# Crystals that contain gallium and their calculated effective electron mass and band gap

I ran PBE calculations in CP2K for 8 crystals that contain gallium, and the table gives the resulting effective electron mass and band gap. Before these calculations, the structures were relaxed with a different method, PBEsol. The mean atomic mass is not a result of the calculations. It follows directly from the formula.

```json
[
  {"crystal": "AlGaCu2O4", "structure": "Pnnm", "electron mass (mₑ)": 0.6, "band gap (eV)": 1.3, "mean atomic mass (u)": 35.97},
  {"crystal": "Sc6Al4GaInN12", "structure": "P-1", "electron mass (mₑ)": 0.4, "band gap (eV)": 1.1, "mean atomic mass (u)": 30.43},
  {"crystal": "ScGa4In3N8", "structure": "P1", "electron mass (mₑ)": 0.1, "band gap (eV)": 1.1, "mean atomic mass (u)": 48.77},
  {"crystal": "Ga3InP4", "structure": "R3m", "electron mass (mₑ)": 0.1, "band gap (eV)": 1.1, "mean atomic mass (u)": 55.99},
  {"crystal": "Ga2InN3", "structure": "Cmc2_1", "electron mass (mₑ)": 0.1, "band gap (eV)": 1.0, "mean atomic mass (u)": 49.38},
  {"crystal": "Al2Ga2Se3S3", "structure": "Cm", "electron mass (mₑ)": 0.2, "band gap (eV)": 0.8, "mean atomic mass (u)": 52.65},
  {"crystal": "LaGa2FeO6", "structure": "I-42m", "electron mass (mₑ)": 1.7, "band gap (eV)": 0.7, "mean atomic mass (u)": 43.02},
  {"crystal": "Mg4GaCuO6", "structure": "P2/m", "electron mass (mₑ)": 0.6, "band gap (eV)": 0.4, "mean atomic mass (u)": 27.21}
]
```

Averaged over the 3 crystals that contain oxygen, the effective electron mass is 1.0 mₑ. For the rest of the table the mean is 0.2 mₑ. On the whole, the mean atomic mass runs against the effective electron mass: where the effective electron mass is larger, the mean atomic mass is usually lower. This does not hold for Al2Ga2Se3S3 and ScGa4In3N8. Although the effective electron mass of Al2Ga2Se3S3 is larger (0.2 mₑ compared with 0.1 mₑ), its mean atomic mass is higher (52.65 u compared with 48.77 u). A comparison of LaGa2FeO6 with Sc6Al4GaInN12 also runs against the trend. With 1.7 mₑ against 0.4 mₑ, LaGa2FeO6 has the larger effective electron mass, but its mean atomic mass of 43.02 u is higher than that of Sc6Al4GaInN12, which is 30.43 u.